Below are calculated surface energy and mean nearest-neighbour distance for 16 films with (110) faces that contain antimony. Method: MACE-MPA-0, program: MACE 0.3.16.

| crystal | crystal structure | film | surface energy (J/m²) | mean nearest-neighbour distance (Å) |
|---|---|---|---|---|
| NbRuSb(110) | half-Heusler | 10.9 Å | 1.7 | 2.6349 |
| ZrCoSb(110) | half-Heusler | 4.3 Å | 1.5 | 2.4921 |
| ZnSnSb2(110) | I-42d | 6.7 Å | 0.4 | 2.6969 |
| DyNiSb(110) | half-Heusler | 4.4 Å | 1.1 | 2.6148 |
| TiFeSb(110) | half-Heusler | 6.2 Å | 1.5 | 2.4607 |
| MnCo2Sb(110) | Heusler | 8.4 Å | 1.1 | 2.5271 |
| BaSrPt2Sb6(110) | Amm2 | 5.3 Å | 0.2 | 2.8016 |
| VFeSb(110) | half-Heusler | 4.1 Å | 1.4 | 2.3715 |
| MnCoSb(110) | half-Heusler | 10.3 Å | 1.1 | 2.4935 |
| InSb(110) | zinc blende | 9.4 Å | 0.4 | 2.8403 |
| MnCoSb4(110) | P2/m | 8.6 Å | 0.7 | 2.5204 |
| CdAgSb(110) | half-Heusler | 9.3 Å | 0.5 | 2.8553 |
| Al3Sb2P(110) | Cmc2_1 | 12.5 Å | 0.6 | 2.4568 |
| GaSb(110) | zinc blende | 4.3 Å | 0.4 | 2.6374 |
| SnSb(110) | rock salt | 17.2 Å | 0.3 | 2.9779 |
| Ni3Sn2Sb2(110) | C2/m | 7.7 Å | 0.8 | 2.5619 |

The highest surface energy belongs to NbRuSb(110) (1.7 J/m²), the lowest to BaSrPt2Sb6(110) (0.2 J/m²). On the whole, mean nearest-neighbour distance goes down as surface energy goes up: where the surface energy is higher, the mean nearest-neighbour distance tends to be smaller. NbRuSb(110) and Al3Sb2P(110) go against this. NbRuSb(110) has the higher surface energy of the two (1.7 J/m² against 0.6 J/m²), yet its mean nearest-neighbour distance is larger: 2.6349 Å against 2.4568 Å. Splitting the table: 3 crystals contain tin, and their mean surface energy is 0.5 J/m², against 0.9 J/m² for the remaining ones.